For 17 crystals that contain aluminium, the transverse speed of sound, effective electron mass and Poisson's ratio were calculated with PBEsol using the unnamed code, and the results are gathered in the following table.

```
crystal         structure  transverse speed of sound (km/s)  electron mass (mₑ)  Poisson's ratio
AlGaIn2As2P2         Fmm2                             2.767                0.07            0.279
Al2Ga2InN5           Imm2                             4.183                0.19            0.279
Ca2AlAgS4           I-42m                             1.323                0.28            0.454
AlAgHg2S4           I-42m                             1.728                0.09            0.376
Al2CdTe4            P-42m                             1.805                0.25            0.288
AlGa2InO6           P-3m1                             3.585                0.24            0.331
Al4SbAsP2           I-42m                             3.431                0.27            0.274
Ca2TaAlO6           Fm-3m                             4.394                0.73            0.256
Zn3Al3Sb2AsSe3         Cm                             2.529                0.10            0.284
Al7Sb6As              R3m                             2.673                0.12            0.272
NaZn2AlTe4          I-42m                             1.567                0.13            0.365
AlGa2N3              Imm2                             4.585                0.21            0.261
AlGaCu2O4            P2/c                             3.542                0.57            0.318
Lu6AlGaO12            R-3                             2.862                0.43            0.312
AlGa3O6                Cm                             3.825                0.27            0.305
Zn2AlAgSe4          I-42m                             2.127                0.10            0.336
MgZnAlCuTe4           I-4                             1.991                0.12            0.322
```

Within this set, AlGa2N3 has the highest transverse speed of sound, at 4.585 km/s, whereas Ca2AlAgS4 has the lowest transverse speed of sound, at 1.323 km/s. As a rough tendency, rather than a strict rule, the Poisson's ratio is lower for those crystals whose transverse speed of sound is higher. The comparison between AlGa2InO6 and Zn3Al3Sb2AsSe3 does not fit this picture. The transverse speed of sound of AlGa2InO6 is 3.585 km/s, higher than the 2.529 km/s of Zn3Al3Sb2AsSe3, but the Poisson's ratio of AlGa2InO6 is higher, at 0.331 compared with 0.284. A further exception is found for AlGa3O6 and Al7Sb6As. Of the two, AlGa3O6 has the higher transverse speed of sound (3.825 km/s against 2.673 km/s), yet its Poisson's ratio of 0.305 is higher than the 0.272 of Al7Sb6As.